Table of point defects in crystals that contain nitrogen: density of states near the Fermi level and substitution energy

With LDA in CP2K, the density of states near the Fermi level and substitution energy were calculated for 6 point defects in crystals that contain nitrogen. The results are listed in the table.

```
crystal       crystal structure                      defect  DOS within 0.4 eV of the Fermi level (states/eV per atom)  substitution energy (eV)
ZrTiN2                     R-3m   O-doped, cell of 32 atoms                                                       0.36                     -1.50
In3AsPN                    P3m1  Se-doped, cell of 24 atoms                                                       0.12                     -0.54
Ga3As2N                    P3m1  Se-doped, cell of 24 atoms                                                       0.10                     -0.39
LaNiBN                   P4/nmm  Cu-doped, cell of 32 atoms                                                       0.37                      0.94
AlGaPN                     Pmm2  Sn-doped, cell of 32 atoms                                                       0.07                      1.29
Al3Ga4BAs4N4               P3m1  Sb-doped, cell of 32 atoms                                                       0.15                      1.77
```

The density of states near the Fermi level ranges from 0.07 states/eV per atom for Sn-doped AlGaPN to 0.37 states/eV per atom for Cu-doped LaNiBN. No clear tendency links the density of states near the Fermi level to the substitution energy in these data. The crystals that contain gallium number 3. A mean density of states near the Fermi level of 0.11 states/eV per atom is found for them, against 0.28 states/eV per atom for the rest. The defect energies are for neutral defects, with atoms exchanged with the pure elements.